Mean nearest-neighbour distance and minimum direct gap across films with (100) faces

This page collects 8 films with (100) faces together with their mean nearest-neighbour distance and minimum direct gap, which we calculated with PBE using the unnamed plane-wave code.

| crystal | crystal structure | film | mean nearest-neighbour distance (Å) | minimum direct gap (eV) |
|---|---|---|---|---|
| CdSO4(100) | Pmn2_1 | 13.1 Å | 1.62 | 3.08 |
| Na3BiO4(100) | I-42m | 5.2 Å | 2.09 | 1.65 |
| Al3AsN2(100) | Imm2 | 9.9 Å | 1.97 | 1.41 |
| SnPb4S5(100) | I4/mmm | 8.5 Å | 2.74 | 1.25 |
| Nb2S5(100) | C2 | 15.6 Å | 2.29 | 0.78 |
| Zn2CdO3(100) | Cmc2_1 | 15.4 Å | 2.00 | 0.72 |
| GaIn4Sb5(100) | I-4m2 | 9.3 Å | 2.81 | 0.51 |
| CsVAs2Te7(100) | C2 | 5.3 Å | 2.73 | 0.40 |

The mean nearest-neighbour distance ranges from 1.62 Å for CdSO4(100) up to 2.81 Å for GaIn4Sb5(100). Crystals with a larger minimum direct gap mostly have a smaller mean nearest-neighbour distance, although the trend is not strict. SnPb4S5(100) and Zn2CdO3(100) break the pattern: SnPb4S5(100) has the larger minimum direct gap of the two (1.25 eV versus 0.72 eV), and still its mean nearest-neighbour distance (2.74 Å) is larger than that of Zn2CdO3(100) (2.00 Å).